Net spin moment per atom and Fermi velocity in a set of crystals of space group Pmmm

This table covers net spin moment per atom and Fermi velocity for 8 crystals of space group Pmmm. The numbers come from calculations. They were run in SIESTA 5.4.2 with WC. The geometries were not relaxed in this step. They had been relaxed with PBE before.

```
crystal,net moment per atom (μB),mean Fermi velocity (×10⁵ m/s)
FeCoNiRe,0.30,2.29
MnRu3,0.43,3.87
CoNi2Pt,0.89,2.57
FeNi2Pt,1.14,2.65
Co2PdPt,1.15,2.83
FeNiPdPt,1.17,3.12
MnNi2Pt,1.25,2.29
FeCoNiPd,1.42,3.29
```

Among these crystals, FeCoNiPd has the largest net spin moment per atom. FeCoNiRe has the smallest one. Compare the Fermi velocity with the net spin moment per atom. No clear pattern appears.